# Computed band gap, ionisation energy and electron affinity for a set of single layers

The entries of the following table give the band gap, ionisation energy and electron affinity of 9 single layers, as computed with PBE in VASP 6.6.1.

```
crystal       band gap (eV)  ionisation energy (eV)  electron affinity (eV)
PbBrCl                  2.9                   7.142                   4.244
Hf2TiSeS5               0.4                   5.936                   5.505
TiSn2Se6                0.0                   5.803                   5.692
Bi2Sb2Se5S              0.6                   5.631                   5.050
AlB2N3                  3.8                   5.426                   1.622
ZrHf2TeSe2S3            0.2                   5.168                   4.975
SiC                     2.5                   5.030                   2.493
CaMgH4O4                3.4                   4.696                   1.254
ZnH2O2                  2.3                   3.972                   1.653
```

The band gap ranges from 0.0 eV for TiSn2Se6 to 3.8 eV for AlB2N3. Sorting the crystals by electron affinity reveals a general tendency for the band gap to be smaller where the electron affinity is larger. A counterexample is provided by PbBrCl, whose electron affinity of 4.244 eV is larger than the 1.653 eV of ZnH2O2, while its band gap of 2.9 eV is larger than that of ZnH2O2, which is 2.3 eV. Taking the 4 crystals that contain selenium as one group, their mean band gap comes to 0.3 eV, against 3.0 eV for all other crystals in the table.